## Table of band gap, volume per atom and density: crystals of three elements

This entry records band gap, volume per atom and density for 10 crystals of three elements. None of the values are measured: each comes from an LAK calculation in VASP.

```
crystal            band gap (eV)  volume per atom (Å³)  density (g/cm³)
TaTlO3 (Fd-3m)              0.72                15.604              9.2
HfSnO4 (I4_1/amd)           3.27                13.094              7.6
PbZrO3 (Amm2)               3.27                15.130              7.6
LuScO3 (P3m1)               4.17                12.281              7.2
InBN2 (P3m1)                1.33                10.931              5.8
ScInO3 (R3c)                3.54                12.617              5.5
YNiSi3 (Cmmm)               0.00                16.488              4.7
NaYO2 (R-3m)                5.19                13.949              4.3
Si4Ge3Sn (Pmm2)             0.53                23.520              4.0
CaCO3 (R-3c)                5.78                12.267              2.7
```

The highest density in the table belongs to TaTlO3 (9.2 g/cm³), and the lowest to CaCO3 (2.7 g/cm³). Sorting by band gap does not bring the density into any recognisable order here.